Take 13 crystals of space group Pmm2 that contain antimony. Their Young's modulus, minimum optical phonon frequency and mean nearest-neighbour distance were worked out with MACE-MPA-0 in MACE 0.3.16, and that is what the table shows. Keep in mind that the mean atomic mass is fixed by the formula and isn't calculated.

```json
[
  {"crystal": "Ni12Sn3Sb", "mean atomic mass (u)": 73.9, "Young's modulus (GPa)": 146.1, "min. optical phonon at Γ (cm⁻¹)": 67, "mean nearest-neighbour distance (Å)": 2.56},
  {"crystal": "GaIn3SbN3", "mean atomic mass (u)": 72.2, "Young's modulus (GPa)": 84.8, "min. optical phonon at Γ (cm⁻¹)": 53, "mean nearest-neighbour distance (Å)": 2.20},
  {"crystal": "AlGaSbAs", "mean atomic mass (u)": 73.3, "Young's modulus (GPa)": 72.4, "min. optical phonon at Γ (cm⁻¹)": 70, "mean nearest-neighbour distance (Å)": 2.55},
  {"crystal": "Al4BiSb3", "mean atomic mass (u)": 85.3, "Young's modulus (GPa)": 59.2, "min. optical phonon at Γ (cm⁻¹)": 53, "mean nearest-neighbour distance (Å)": 2.70},
  {"crystal": "Ga4BiSb3", "mean atomic mass (u)": 106.6, "Young's modulus (GPa)": 58.9, "min. optical phonon at Γ (cm⁻¹)": 44, "mean nearest-neighbour distance (Å)": 2.69},
  {"crystal": "GaInSbAs", "mean atomic mass (u)": 95.3, "Young's modulus (GPa)": 56.8, "min. optical phonon at Γ (cm⁻¹)": 55, "mean nearest-neighbour distance (Å)": 2.62},
  {"crystal": "Ag12Sn3Sb", "mean atomic mass (u)": 110.8, "Young's modulus (GPa)": 50.5, "min. optical phonon at Γ (cm⁻¹)": 36, "mean nearest-neighbour distance (Å)": 2.99},
  {"crystal": "AlAg6Sb", "mean atomic mass (u)": 99.5, "Young's modulus (GPa)": 50.3, "min. optical phonon at Γ (cm⁻¹)": 48, "mean nearest-neighbour distance (Å)": 2.90},
  {"crystal": "Ga6Bi5Sb", "mean atomic mass (u)": 132.1, "Young's modulus (GPa)": 49.6, "min. optical phonon at Γ (cm⁻¹)": 30, "mean nearest-neighbour distance (Å)": 2.73},
  {"crystal": "Ca2Ag2SbAs", "mean atomic mass (u)": 82.1, "Young's modulus (GPa)": 47.9, "min. optical phonon at Γ (cm⁻¹)": 40, "mean nearest-neighbour distance (Å)": 2.82},
  {"crystal": "In4Sb3P", "mean atomic mass (u)": 106.9, "Young's modulus (GPa)": 47.6, "min. optical phonon at Γ (cm⁻¹)": 39, "mean nearest-neighbour distance (Å)": 2.72},
  {"crystal": "NiCuAg4Sb2", "mean atomic mass (u)": 99.7, "Young's modulus (GPa)": 42.8, "min. optical phonon at Γ (cm⁻¹)": 18, "mean nearest-neighbour distance (Å)": 2.80},
  {"crystal": "In3Cu3Sb2", "mean atomic mass (u)": 97.3, "Young's modulus (GPa)": 34.0, "min. optical phonon at Γ (cm⁻¹)": 30, "mean nearest-neighbour distance (Å)": 2.68}
]
```

The minimum optical phonon frequency and the Young's modulus go the same way on the whole, in that the higher the one, the higher the other, as a rule rather than without fail. Compare Ca2Ag2SbAs with Ag12Sn3Sb. The minimum optical phonon frequency is higher for Ca2Ag2SbAs (40 cm⁻¹ against 36 cm⁻¹), but the Young's modulus of Ca2Ag2SbAs is lower (47.9 GPa against 50.5 GPa). The 3 crystals that contain aluminium have a mean minimum optical phonon frequency of 57 cm⁻¹, while the others average 41 cm⁻¹.